All of the numbers in the following table come from calculations with PBEsol, run in VASP 6.6.1. They give the surface energy, mean nearest-neighbour distance and work function of 11 films with (111) faces.

| crystal | crystal structure | film | surface energy (J/m²) | mean nearest-neighbour distance (Å) | work function (eV) |
|---|---|---|---|---|---|
| TiPt3(111) | Cu3Au type | 4.5 Å | 2.014 | 2.57 | 5.4 |
| AgPt3(111) | Cu3Au type | 9.1 Å | 1.515 | 2.75 | 5.4 |
| ZnPt3(111) | Cu3Au type | 6.7 Å | 1.739 | 2.70 | 5.3 |
| HgPt3(111) | Cu3Au type | 9.3 Å | 1.260 | 2.77 | 5.3 |
| Fe(111) | fcc | 3.9 Å | 2.887 | 2.29 | 5.2 |
| Fe3Ni(111) | Cu3Au type | 4.0 Å | 2.514 | 2.46 | 4.9 |
| NiAg3(111) | Cu3Au type | 6.8 Å | 1.177 | 2.71 | 4.8 |
| Ru2P(111) | antifluorite | 6.3 Å | 2.077 | 2.35 | 4.7 |
| VZn3(111) | Cu3Au type | 6.5 Å | 1.996 | 2.62 | 4.4 |
| Mg3Cd(111) | Cu3Au type | 12.7 Å | 0.623 | 3.10 | 3.9 |
| LaSn3(111) | Cu3Au type | 8.2 Å | 0.629 | 3.27 | 3.8 |

As a rule of thumb for this table, a larger mean nearest-neighbour distance mostly comes with a lower surface energy, even if not every pair of crystals follows it. We should not expect the rule to hold for every pair. For AgPt3(111) and NiAg3(111), the mean nearest-neighbour distance values are 2.75 Å and 2.71 Å, so AgPt3(111) has the larger one, but the surface energy values are 1.515 J/m² and 1.177 J/m², and the surface energy of AgPt3(111) is higher.